Ionisation energy, band gap and electron affinity computed for films that contain antimony

Below you will find 11 films that contain antimony, each with its ionisation energy, band gap and electron affinity as calculated in GPAW 26.7.0 with HSE06@PBE. For the crystal structures, a relaxation with another method, PBE, was done first.

```
crystal           crystal structure                    film  ionisation energy (eV)  band gap (eV)  electron affinity (eV)
Li2TaSbO6(11-20)                R-3                   7.8 Å                     8.5           3.82                    4.69
Al3Sb2As(11-20)                P3m1                   4.3 Å                     5.6           2.24                    3.41
Al2SbP(010)                      Cm                  10.4 Å                     5.6           1.34                    4.23
Al2GaSb3(11-20)                P3m1                   4.4 Å                     5.3           1.88                    3.47
ZnSb(001)                      Pbca                  12.3 Å                     4.8           0.68                    4.16
InSb(110)                         –  9 Å, Sb at the surface                     4.8           1.16                    3.67
LiZnSb(10-10)                P6_3mc                  15.5 Å                     4.5           0.81                    3.71
CaMg2Sb2(0001)                P-3m1                   7.6 Å                     4.4           2.23                    2.14
Na3Li3Sb2(11-20)               P3m1                  12.7 Å                     4.0           1.36                    2.64
NaSb(001)                    P2_1/c                  16.7 Å                     3.8           1.15                    2.61
BaCdSbF(100)                 P4/nmm                   7.0 Å                     3.5           0.92                    2.61
```

The electron affinity is largest for Li2TaSbO6(11-20) (4.69 eV) and smallest for CaMg2Sb2(0001) (2.14 eV). There is a tendency for a higher ionisation energy to go with a larger electron affinity. It is a tendency, not a strict rule.

The tendency does not hold for Al3Sb2As(11-20) and ZnSb(001). Although Al3Sb2As(11-20) has a higher ionisation energy (5.6 eV against 4.8 eV), its electron affinity (3.41 eV) is smaller than that of ZnSb(001) (4.16 eV). A further case is Al2GaSb3(11-20) compared with LiZnSb(10-10). Its ionisation energy is higher, 5.3 eV rather than 4.5 eV, while its electron affinity is smaller, 3.47 eV rather than 3.71 eV.